For 12 point defects in crystals that contain sulfur, we calculated distance to the site's neighbours, change in volume per atom and maximum atomic spin moment with r2SCAN in the unnamed plane-wave code. The results are in the table.

| crystal | crystal structure | defect | mean distance to neighbours (Å) | change in volume (%) | max. spin moment of an atom (μB) |
|---|---|---|---|---|---|
| CsFeS2 | Immm | N-doped, cell of 32 atoms | 1.7576 | -2.1 | 3.3 |
| In2CS | P3m1 | Ti-doped, +1% biaxial strain in the (0001) plane, cell of 36 atoms | 1.9406 | -0.8 | 0.5 |
| Cu2SiS3 | Cc | 12.5% V | 2.2628 | 0.5 | 1.3 |
| CuInS2 | I-42d | Fe-doped, cell of 32 atoms | 2.3140 | -1.8 | 3.6 |
| Zn2SeS | P3m1 | Ga-doped, cell of 36 atoms | 2.5232 | 1.3 | 0.2 |
| SrAlGaS4 | P4/nbm | Sn-doped, cell of 28 atoms | 2.5418 | 1.6 | 0.2 |
| Li2In2SeS3 | C2 | 8.33% P | 2.5697 | 0.7 | 0.4 |
| PtSn3SeS7 | R3m | P-doped, cell of 48 atoms | 2.5894 | 0.2 | 0.4 |
| Mg2AlAgS4 | I-42m | Na-doped, cell of 40 atoms | 2.6530 | 1.1 | 0.1 |
| Mg2ZnSe2S | I-4m2 | 20% As | 2.6913 | 1.9 | 0.3 |
| MgS | rock salt | Sb-doped, cell of 54 atoms | 2.7713 | 2.0 | 0.3 |
| Cd2TeS | P3m1 | 16.7% Sb, +3% biaxial strain in the (0001) plane | 2.8290 | 1.1 | 0.2 |

The largest maximum atomic spin moment is found for Fe-doped CuInS2 (3.6 μB), the smallest maximum atomic spin moment for Na-doped Mg2AlAgS4 (0.1 μB). In most cases, the crystal with the larger maximum atomic spin moment has the smaller change in volume per atom. Not all crystals follow this. Sb-doped MgS has a larger maximum atomic spin moment than Na-doped Mg2AlAgS4, 0.3 μB against 0.1 μB. Its change in volume per atom, 2.0 %, is still larger than the 1.1 % of Na-doped Mg2AlAgS4.